The following table covers 8 crystals of space group C2 and gives their Poisson's ratio and formation energy as calculated with PET-MAD-S 1.6 in UPET 0.3.1.

| crystal | Poisson's ratio | formation energy (eV/atom) |
|---|---|---|
| Mg2Ag4GeSnSe8 | 0.380 | -0.5662 |
| Al2In2Se5S | 0.329 | -0.7923 |
| ZrTi3Si4Ge4 | 0.208 | -0.4493 |
| Ga4P3F3 | 0.281 | -1.1734 |
| Ga3InCd2S8 | 0.290 | -0.8272 |
| Li2In2SeS3 | 0.305 | -1.1346 |
| Si8Ge7C | 0.230 | 0.0759 |
| Cd2Ge2As3P | 0.296 | -0.1498 |

In this set the formation energy does not follow the Poisson's ratio in any clear way. Mg2Ag4GeSnSe8 has the highest Poisson's ratio in the table, at 0.380, and ZrTi3Si4Ge4 the lowest, at 0.208. The 3 crystals that contain selenium have a mean Poisson's ratio of 0.338, the others 0.261.